**Crystals of space group Cm: density, bulk modulus and Young's modulus**

The 7 crystals of space group Cm in the table below were treated with PET-OMAD-S in UPET, and their calculated density, bulk modulus and Young's modulus are listed.

```
crystal	density (g/cm³)	bulk modulus (GPa)	Young's modulus (GPa)
W5Mo2C7	13.794	355	591.27
Ru2MoSi4Ge2	7.331	161	193.13
MgZn2CdSeS3	4.155	63	60.81
Ge11Sn3	5.443	56	77.21
GaIn4As5	5.539	54	67.00
Ga3In3Sb4As2	5.610	47	58.82
Pt2Sn2SeS7	5.810	41	63.67
```

Values of the bulk modulus range from 41 GPa for Pt2Sn2SeS7 to 355 GPa for W5Mo2C7. A higher Young's modulus is, on the whole, accompanied by a higher bulk modulus. This tendency is not without exceptions. GaIn4As5 has a higher Young's modulus than MgZn2CdSeS3 (67.00 GPa against 60.81 GPa), yet its bulk modulus is lower (54 GPa against 63 GPa).